# Mean nearest-neighbour distance and surface energy of films that contain aluminium from calculation

Here you find 18 films that contain aluminium with their mean nearest-neighbour distance and surface energy, each calculated with PET-MAD-S 1.6 in UPET.

| crystal | crystal structure | film | mean nearest-neighbour distance (Å) | surface energy (J/m²) |
|---|---|---|---|---|
| MgAl7(11-20) | R-3m | 4.3 Å | 2.79 | 0.966 |
| Al6Ag(11-20) | R-3 | 11.3 Å | 2.76 | 1.094 |
| Mg4AlSb(11-20) | R-3m | 4.7 Å | 2.76 | 0.636 |
| Zn2Al3(010) | Immm | 7.1 Å | 2.74 | 1.026 |
| NbAl12(001) | Im-3 | 7.6 Å | 2.71 | 1.179 |
| TaAl3(100) | I4/mmm | 7.7 Å | 2.70 | 2.196 |
| GaAlSb2(010) | Cm | 6.6 Å | 2.64 | 0.634 |
| AlGaAu(110) | half-Heusler | 8.5 Å | 2.60 | 1.089 |
| AlGa2Sb2As(100) | Imm2 | 6.4 Å | 2.55 | 0.661 |
| TaAlRu2(110) | P4/mmm | 4.4 Å | 2.55 | 2.640 |
| AlIn4As3P2(100) | I-4m2 | 6.3 Å | 2.53 | 0.735 |
| MgAl2Cu(001) | Cmcm | 14.2 Å | 2.52 | 1.557 |
| Al4CuW(110) | Cmme | 9.0 Å | 2.51 | 1.431 |
| Al2SbP(11-20) | P3m1 | 8.2 Å | 2.42 | 0.554 |
| Al3Ga2As4P(100) | I-4m2 | 4.0 Å | 2.37 | 0.655 |
| Al2AsP(11-20) | P3m1 | 11.9 Å | 2.37 | 0.814 |
| AlGa2P2N(100) | Imm2 | 7.3 Å | 2.11 | 0.908 |
| Sc3Al2N5(100) | C2/m | 6.9 Å | 1.98 | 2.091 |

In this table the surface energy does not follow the mean nearest-neighbour distance in any clear way.